### Films with (110) faces: mean nearest-neighbour distance, band gap and surface energy

With VASP, the mean nearest-neighbour distance, band gap and surface energy were computed at the PBE+D3(BJ) level for 6 films with (110) faces, which are collected in the following table.

| crystal | crystal structure | film | mean nearest-neighbour distance (Å) | band gap (eV) | surface energy (J/m²) |
|---|---|---|---|---|---|
| AlSb(110) | zinc blende | 19.5 Å | 2.661 | 0.607 | 0.757 |
| ZnTe(110) | zinc blende | 10.9 Å | 2.610 | 1.713 | 0.466 |
| GaAs(110) | zinc blende | 6.0 Å | 2.460 | 0.243 | 0.852 |
| LiCl(110) | rock salt | 14.3 Å | 2.436 | 5.159 | 0.540 |
| ZnS(110) | zinc blende | 7.6 Å | 2.283 | 2.482 | 0.666 |
| AlN(110) | rock salt | 5.7 Å | 1.910 | 0.761 | 3.696 |

The highest surface energy in the table is found for AlN(110) (3.696 J/m²), the lowest for ZnTe(110) (0.466 J/m²). In general, a higher surface energy goes with a smaller band gap in this table, although the relation does not hold for every pair. An exception to this tendency is LiCl(110): its surface energy is higher than that of ZnTe(110) (0.540 J/m² against 0.466 J/m²), yet its band gap is larger (5.159 eV against 1.713 eV).